The table that follows gathers 7 point defects in crystals that contain rubidium together with their change in volume per atom and distance to the site's neighbours. The values are not measured but calculated, with PBEsol as implemented in VASP.

```
crystal	crystal structure	defect	change in volume (%)	mean distance to neighbours (Å)
CsRbSb2O6	Fm-3m	12.5% Sn	0.69	2.1097
RbCdF3	cubic perovskite	In-doped, cell of 35 atoms	0.77	2.1290
Rb2Sn2O3	R-3m	12.5% Bi	-0.74	2.1322
RbYF4	R-3m	Lu-doped, cell of 24 atoms	-1.26	2.2475
Rb2ZnNiCl6	P-3m1	Ba-doped, cell of 30 atoms	-2.64	3.4083
RbKTl4Bi2	R-3m	25% Sn	-1.56	3.4320
CsRbPtI6	F-43m	Ba-doped, cell of 36 atoms	-2.53	3.8078
```

- The distance to the site's neighbours ranges from 2.1097 Å for CsRbSb2O6 with 12.5% Sn to 3.8078 Å for Ba-doped CsRbPtI6.
- A larger distance to the site's neighbours goes, in most cases, with a smaller change in volume per atom.
- Consider In-doped RbCdF3 and CsRbSb2O6 with 12.5% Sn. The distance to the site's neighbours is 2.1290 Å for In-doped RbCdF3 and 2.1097 Å for CsRbSb2O6 with 12.5% Sn, so In-doped RbCdF3 has the larger distance to the site's neighbours. Its change in volume per atom, however, is larger: 0.77 %, as against 0.69 %.